The table lists 13 crystals of three elements together with their formation energy and density of states near the Fermi level, as calculated with PBEsol in GPAW. Unlike the other columns, the mean atomic mass comes straight from the formula rather than from the calculations.

```
crystal   structure  formation energy (eV/atom)  mean atomic mass (u)  DOS within 0.2 eV of the Fermi level (states/eV per atom)
SiPbAs2       I-42d                      0.0553                    96                                                       0.05
GaAgSe2        P3m1                     -0.2823                    84                                                       0.22
Sc3NiC4        Immm                     -0.5285                    30                                                       0.28
In3NiPd        P3m1                     -0.3508                   102                                                       0.31
Cu2AgSn2       C2/m                      0.0560                    94                                                       0.33
Pt2BC2       I4/mmm                      0.9533                    85                                                       0.36
TaAlN        P4/nmm                     -0.6811                    74                                                       0.36
BaPd2Sb2     P4/mmm                     -0.6928                   119                                                       0.40
Ag2AuPd2       Aea2                      0.1369                   125                                                       0.44
HfVO4         I-4m2                     -2.8471                    49                                                       0.56
ZnRuP2          R3m                     -0.0176                    57                                                       0.70
InCoCu2        P4mm                      0.1440                    75                                                       0.73
ZrHfNb4       F-43m                      0.0476                   107                                                       1.75
```

Of the crystals in the table, ZrHfNb4 has the highest density of states near the Fermi level, at 1.75 states/eV per atom, and SiPbAs2 the lowest, at 0.05 states/eV per atom. Put side by side, the formation energy and density of states near the Fermi level values show no clear pattern.